Below are 10 crystals that contain gallium. For each one, the table gives band gap and density. The values come from revPBE calculations in GPAW 26.7.0.

```
crystal	structure	band gap (eV)	density (g/cm³)
GaCo	CsCl type	0.000	8.697
GaNi2	P6_3/mmc	0.000	8.512
GaInSbAs	R3m	0.000	5.208
ScAlGaN3	I4mm	0.918	4.987
Al2GaInN4	P3m1	1.130	4.891
ScGaO3	R3c	3.438	4.804
GaAlSb2	R3m	0.164	4.612
ScGaN2	P-4m2	1.785	4.350
GaP	wurtzite	1.287	3.857
AlGa3P4	P-43m	1.638	3.465
```

Compare density and band gap. In most cases, the crystal with the higher density has the smaller band gap. The tendency does not hold for ScGaO3 and GaP. The density is 4.804 g/cm³ for ScGaO3 and 3.857 g/cm³ for GaP. The band gap is 3.438 eV for ScGaO3 and 1.287 eV for GaP, so larger for ScGaO3. The highest density in the table belongs to GaCo. The lowest belongs to AlGa3P4. Al2GaInN4 and ScGaO3 have nearly the same density: 4.891 g/cm³ and 4.804 g/cm³. Their band gap differs clearly: 1.130 eV against 3.438 eV.